**Computed density of states near the Fermi level, density, volume per atom and formation energy across crystals of three elements**

This table covers 10 crystals of three elements. It shows density of states near the Fermi level, density, volume per atom and formation energy. Each value is an r2SCAN result from GPAW.

```
crystal             DOS within 0.2 eV of the Fermi level (states/eV per atom)  density (g/cm³)  volume per atom (Å³)  formation energy (eV/atom)
Sr2WO4 (I4/mmm)                                                          0.30            7.124                14.088                     -2.6796
TiRu5W4 (P4/mmm)                                                         0.80           14.523                14.733                     -0.0375
NaAlGe (P4/nmm)                                                          0.10            3.204                21.179                     -0.2543
Pd4Si3Ge2 (Amm2)                                                         0.33            7.631                15.842                     -0.1242
VMoAs2 (P3m1)                                                            0.63            7.855                15.682                     -0.4027
CoPt3Si4 (Pm)                                                            0.26           11.057                14.201                     -0.6243
Sr2PdS3 (Immm)                                                           0.28            4.341                24.089                     -1.7119
Nb2GeAs (P6_3/mmc)                                                       0.52            7.661                18.065                     -0.4575
Mo2Si3Ge (Amm2)                                                          0.07            6.987                13.815                     -0.3569
Al5Cu4Ag (C2/m)                                                          0.20            5.666                14.565                     -0.1868
```

There is a tendency here. Crystals with a higher density mostly show a higher density of states near the Fermi level too. Take CoPt3Si4 and Pd4Si3Ge2. CoPt3Si4 has the higher density, 11.057 g/cm³ against 7.631 g/cm³. But its density of states near the Fermi level is lower, 0.26 states/eV per atom against 0.33 states/eV per atom. The highest density belongs to TiRu5W4 (14.523 g/cm³). The lowest density belongs to NaAlGe (3.204 g/cm³).